### Table of mean nearest-neighbour distance, density and minimum direct gap for crystals of space group Pmn2_1

The values of mean nearest-neighbour distance, density and minimum direct gap in this table are calculated, not measured. They come from PBEsol runs in CP2K 2026.2 for 9 crystals of space group Pmn2_1. Mean atomic masses are taken from the formulas.

| crystal | mean nearest-neighbour distance (Å) | density (g/cm³) | mean atomic mass (u) | minimum direct gap (eV) |
|---|---|---|---|---|
| TiSiO4 | 1.828 | 4.2 | 23.3 | 1.62 |
| HfTiO4 | 1.880 | 4.4 | 48.4 | 3.48 |
| Ba2CdHgO4 | 2.357 | 7.7 | 81.5 | 0.65 |
| AlSbAs2 | 2.532 | 4.5 | 74.6 | 0.71 |
| TiGeO4 | 1.916 | 5.1 | 30.7 | 1.51 |
| CdTeO4 | 1.934 | 5.6 | 50.7 | 0.97 |
| Ba2CdHgTe4 | 2.947 | 6.2 | 137.3 | 0.88 |
| Ga2SeS | 2.395 | 4.3 | 62.6 | 1.80 |
| NbVO5 | 1.772 | 4.0 | 32.0 | 1.96 |

- Crystals with a higher density mostly have a smaller minimum direct gap. The tendency has exceptions.
- HfTiO4 has a higher density than TiSiO4, at 4.4 g/cm³ against 4.2 g/cm³. Yet its minimum direct gap is larger, at 3.48 eV against 1.62 eV.
- Likewise, CdTeO4 has a higher density than AlSbAs2, at 5.6 g/cm³ compared with 4.5 g/cm³. Its minimum direct gap of 0.97 eV is nevertheless larger than the 0.71 eV of AlSbAs2.
- The largest minimum direct gap here is 3.48 eV, for HfTiO4. The smallest is 0.65 eV, for Ba2CdHgO4.
- Split the table into the 3 crystals that contain titanium and the rest. The mean minimum direct gap is 2.20 eV for the first group and 1.16 eV for the second.